### Values of distance to the site's neighbours and change in volume per atom for point defects in crystals that contain silver

The table lists distance to the site's neighbours and change in volume per atom for 17 point defects in crystals that contain silver. All values were calculated with PET-OMAD-S in UPET 0.3.1.

```
crystal,crystal structure,defect,mean distance to neighbours (Å),change in volume (%)
TiAg,P4/nmm,6.25% Hf,2.89,0.98
Ag2GeS3,Cmc2_1,"Br-doped, cell of 48 atoms",2.41,1.24
Ag,R-3m,3.7% Au,2.87,0.04
LiTa2AgO6,R3,"Mg-doped, cell of 40 atoms",2.15,0.08
AgO,P4_2/mmc,"F-doped, cell of 32 atoms",2.24,1.13
Li5AlAgSn,R3m,"Mg-doped, cell of 32 atoms",3.03,1.77
Mg3Ag2Te4,P-43m,"Sb-doped, cell of 36 atoms",2.75,0.00
Al2NiAgRu,I4mm,"Ir-doped, cell of 25 atoms",2.66,0.16
Ag2F,CdI2 type,11.1% C,2.25,-0.08
K2AgBiSb2,P-4m2,"Hf-doped, cell of 24 atoms",2.81,-2.49
InAg3,Cu3Au type,"Mg-doped, cell of 32 atoms",2.94,0.45
AlCd2AgTe4,Pmm2,"Br-doped, cell of 32 atoms",3.06,1.10
La2Al6AgAu,P4mm,"In-doped, cell of 30 atoms",2.76,1.21
Lu2TlAg,Heusler,12.5% Au,3.08,-0.14
LaZnAgAs2,P3m1,"Pb-doped, cell of 30 atoms",2.85,2.72
In2Ag9Sn,P2/m,"Li-doped, cell of 24 atoms",2.92,-0.47
Cu3Ag3Sn2,Pm,25% In,2.87,-0.60
```

The distance to the site's neighbours ranges from 2.15 Å for Mg-doped LiTa2AgO6 to 3.08 Å for Lu2TlAg with 12.5% Au. No clear link between distance to the site's neighbours and change in volume per atom appears in these data.